## A table of maximum atomic spin moment, lattice parameter a and formation energy for crystals of space group I-43d that contain antimony

We start with 11 crystals of space group I-43d that contain antimony. Their maximum atomic spin moment, lattice parameter a and formation energy were calculated with PBE+U in VASP, and the table shows the results.

```
crystal,max. spin moment of an atom (μB),a (Å),formation energy (eV/atom)
Gd3Au3Sb4,6.9,10.009,-0.826
Gd3Cu3Sb4,6.9,9.671,-0.722
Eu3Au3Sb4,6.7,10.327,-0.698
Eu3Zn3Sb4,6.7,10.194,-0.642
Eu3Rh3Sb4,6.7,10.014,-0.630
Eu3Mg3Sb4,6.8,10.610,-0.622
Eu3Cu3Sb4,6.7,9.973,-0.550
Eu3Ag3Sb4,6.7,10.379,-0.542
Eu3Ni3Sb4,6.7,9.790,-0.534
Eu3Ir3Sb4,6.7,10.010,-0.510
Eu3Co3Sb4,6.7,9.799,-0.344
```

In this table the lattice parameter a and the maximum atomic spin moment show no clear relation to each other. For Eu3Co3Sb4 9.799 Å, Eu3Rh3Sb4 10.014 Å, Eu3Ir3Sb4 10.010 Å, where one element is replaced by the next one down the same group, the lattice parameter a changes direction along the way.